Density and volume per atom across a set of crystals of space group Pmmn

The table lists 10 crystals of space group Pmmn together with their density and volume per atom, as calculated with PBE+D3(BJ) in VASP. The mean atomic mass is not a calculated result. It follows directly from the formula.

\begin{tabular}{lrrr}
\hline
crystal & mean atomic mass (u) & density (g/cm³) & volume per atom (Å³) \\
\hline
Sb & 122 & 7.07 & 28.6 \\
BeTe & 68 & 4.24 & 26.8 \\
CrSBr & 55 & 4.18 & 21.7 \\
CuTe & 96 & 7.45 & 21.3 \\
PbO & 112 & 9.12 & 20.3 \\
SnO & 67 & 6.45 & 17.3 \\
TiNCl & 32 & 3.27 & 16.5 \\
CrClO & 34 & 3.50 & 16.4 \\
V2O5 & 26 & 3.38 & 12.8 \\
NiSi & 43 & 6.40 & 11.3 \\
\hline
\end{tabular}

The density ranges from 3.27 g/cm³ for TiNCl up to 9.12 g/cm³ for PbO. Where the density is higher, the mean atomic mass is usually higher too. CuTe and Sb go against this. The density of CuTe is higher (7.45 g/cm³ versus 7.07 g/cm³), but its mean atomic mass, 96 u, is lower than the 122 u of Sb. Sb has the heavier atoms, yet it is the less dense of the two. The reason is that its atoms take up more room, with a volume per atom of 28.6 Å³ against 21.3 Å³ for CuTe.